Calculations with r2SCAN in GPAW supplied the formation energy and band gap shown below for 9 crystals that contain oxygen. Unlike the other columns, the mean atomic mass comes from the formula rather than from the calculations.

| crystal | formation energy (eV/atom) | mean atomic mass (u) | band gap (eV) |
|---|---|---|---|
| ZrSiO4 (P-6m2) | -3.169 | 31 | 5.41 |
| SrCaZrSnO6 (F-43m) | -2.967 | 43 | 4.74 |
| SiGeO4 (P-3m1) | -2.199 | 27 | 4.69 |
| NbInO4 (P2/c) | -2.532 | 45 | 3.76 |
| ZrTi2Pb3O9 (Cm) | -2.586 | 64 | 2.53 |
| TaAlPb2O6 (Pmm2) | -2.403 | 72 | 1.88 |
| WBi2O6 (Cmce) | -1.812 | 78 | 1.04 |
| Hf2TiNbO8 (Cmm2) | -3.375 | 52 | 0.00 |
| Ba2TiNbO6 (P4/mmm) | -3.255 | 51 | 0.00 |

A mean band gap of 0.84 eV is found for the 3 crystals that contain titanium, and one of 3.59 eV for the remainder. There is a general tendency for the band gap to be smaller in crystals with a higher mean atomic mass. One exception is TaAlPb2O6: its mean atomic mass of 72 u is higher than the 51 u of Ba2TiNbO6, but its band gap, 1.88 eV, is larger than that of Ba2TiNbO6, 0.00 eV.